# Minimum direct gaps of crystals of three elements

Below are 9 crystals of three elements. Their minimum direct gaps were calculated with PBEsol. The program was SIESTA. Before these calculations, all structures were relaxed with PBE. Unlike the other values, the mean atomic mass is fixed by the formula.

```
crystal   structure  mean atomic mass (u)  minimum direct gap (eV)
Ga3AlAs4       P3m1                 66.98                    0.385
ZnSiN2         P3m1                 30.37                    0.677
Sc4InN5        R-3m                 36.47                    1.368
Al3InP4        P3m1                 39.96                    1.607
YNbO4         P-4m2                 40.97                    1.988
ZrTiO4       P2_1/m                 33.85                    2.788
Mg5Zn2O7     I4/mmm                 26.02                    3.135
SrZrO3       I4/mcm                 45.37                    3.570
YTaO4          P2/c                 55.64                    4.282
```

No crystal in the table has a minimum direct gap above that of YTaO4, which is 4.282 eV. No crystal has one below that of Ga3AlAs4, which is 0.385 eV. There is no clear link between the minimum direct gap and the mean atomic mass in this set. Averaged over the 5 crystals that contain oxygen, the minimum direct gap is 3.153 eV. Averaged over the others, it is 1.009 eV.